**Crystals that contain germanium: volume per atom, maximum atomic spin moment and density**

The numbers below are calculated, not measured. They give volume per atom, maximum atomic spin moment and density for 7 crystals that contain germanium, from r2SCAN runs in VASP. The mean atomic mass follows from the formula alone. The calculations don't give it.

| crystal | structure | volume per atom (Å³) | max. spin moment of an atom (μB) | mean atomic mass (u) | density (g/cm³) |
|---|---|---|---|---|---|
| GeFe2O4 | spinel | 10.53 | 3.64 | 35.47 | 5.59 |
| AlFe2Co4Ge | P4/nmm | 11.44 | 3.02 | 55.88 | 8.11 |
| FeCoRuGe | F-43m | 12.53 | 3.12 | 72.12 | 9.55 |
| MnCoGe | P6_3/mmc | 12.73 | 3.61 | 62.17 | 8.11 |
| Mn8Co4SiGe3 | P-43m | 13.00 | 3.75 | 57.58 | 7.35 |
| CoPd3Ge2 | Amm2 | 14.95 | 2.01 | 87.24 | 9.69 |
| MnGeSb2TeSe4 | Cm | 27.04 | 4.42 | 90.51 | 5.56 |

If you sort by volume per atom, the mean atomic mass mostly rises along with it. A larger volume per atom tends to mean a higher mean atomic mass. FeCoRuGe and Mn8Co4SiGe3 are a counterexample. With 13.00 Å³ against 12.53 Å³, Mn8Co4SiGe3 has the larger volume per atom. But its mean atomic mass is lower: 57.58 u, against 72.12 u for FeCoRuGe. I split the table. The 3 crystals that contain iron average 11.50 Å³ in volume per atom. The remaining ones average 16.93 Å³.

Not all of these crystals may be possible to make. The calculations do not show that, and some exist only on paper.